Change in volume per atom and distance to the site's neighbours for point defects in crystals that contain silver

Calculated values of change in volume per atom and distance to the site's neighbours for 18 point defects in crystals that contain silver follow. Method: r2SCAN. Program: unnamed code.

| crystal | crystal structure | defect | change in volume (%) | mean distance to neighbours (Å) |
|---|---|---|---|---|
| Ag5HgSn2 | Pm | 20% Pb | 13.2 | 3.292 |
| In4Ag3 | Amm2 | 12.5% Cd | -0.8 | 3.084 |
| Mg2AgPd | P4/mmm | Li-doped, cell of 32 atoms | 0.2 | 3.030 |
| Zn3Ag3Sn2 | Pmm2 | Cd-doped, cell of 32 atoms | -0.5 | 2.978 |
| Ag | fcc | Lu-doped, cell of 27 atoms | 1.8 | 2.945 |
| AgInTe2 | I-42d | Bi-doped, cell of 32 atoms | 0.3 | 2.898 |
| CuAgAu3Sn3 | Pm | 16.7% Cd | 1.6 | 2.867 |
| InAg2BiS4 | Pmn2_1 | 12.5% Cl | 2.5 | 2.856 |
| Mg2InAgS4 | I-42m | 12.5% Bi | 5.6 | 2.814 |
| InAgS2 | Fdd2 | Pb-doped, −1% biaxial strain in the (110) plane, cell of 32 atoms | 3.0 | 2.811 |
| AgPt3 | Cu3Au type | 16.7% Ga | -0.7 | 2.801 |
| Li2MgCdAg4 | R-3m | Al-doped, cell of 32 atoms | -1.3 | 2.705 |
| InCdAgSe3 | Cm | Au-doped, cell of 36 atoms | -0.7 | 2.666 |
| Cs2YAgF6 | Fm-3m | Au-doped, cell of 40 atoms | 0.7 | 2.468 |
| AlAgO2 | R-3m | Cd-doped, cell of 28 atoms | 4.4 | 2.212 |
| Ag2O3 | Fdd2 | In-doped, cell of 30 atoms | 0.5 | 2.148 |
| InAg2BSe4 | I-4 | P-doped, cell of 32 atoms | -1.2 | 1.942 |
| AgBC4N4 | P-43m | As-doped, cell of 40 atoms | 3.0 | 1.646 |

The change in volume per atom and the distance to the site's neighbours show no consistent connection here. Of the listed crystals, 3 contain tin. Their mean distance to the site's neighbours is 3.046 Å, against 2.602 Å for the remainder.